This table holds calculated values for 10 crystals of space group R-3m. It gives their minimum direct gap and density. rVV10 in the unnamed code was used. The column for mean atomic mass follows directly from each formula.

| crystal | minimum direct gap (eV) | mean atomic mass (u) | density (g/cm³) |
|---|---|---|---|
| PbAs2Te2Se2 | 0.2 | 110.0 | 6.402 |
| ZrO2 | 3.9 | 41.1 | 4.928 |
| Sc2PbTe4 | 1.0 | 115.4 | 5.945 |
| Sc2GeTe4 | 1.0 | 96.1 | 5.302 |
| ZnCl2 | 3.9 | 45.4 | 3.489 |
| BaI2 | 3.4 | 130.4 | 4.350 |
| Ge3SnI8 | 1.7 | 112.6 | 4.918 |
| Sc2SnTe4 | 0.8 | 102.7 | 5.380 |
| GaS | 1.0 | 50.9 | 3.762 |
| Sc2TeSe2 | 1.4 | 75.1 | 4.635 |

The density and the minimum direct gap tend to move in opposite directions. A higher density mostly goes with a smaller minimum direct gap. Compare ZrO2 and GaS. ZrO2 has a higher density, 4.928 g/cm³ against 3.762 g/cm³. Yet its minimum direct gap is larger, 3.9 eV against 1.0 eV. The density is highest for PbAs2Te2Se2 (6.402 g/cm³) and lowest for ZnCl2 (3.489 g/cm³). The density of ZrO2 is 4.928 g/cm³, that of Ge3SnI8 is 4.918 g/cm³. These are almost equal. The minimum direct gap, however, is 3.9 eV for ZrO2 and 1.7 eV for Ge3SnI8.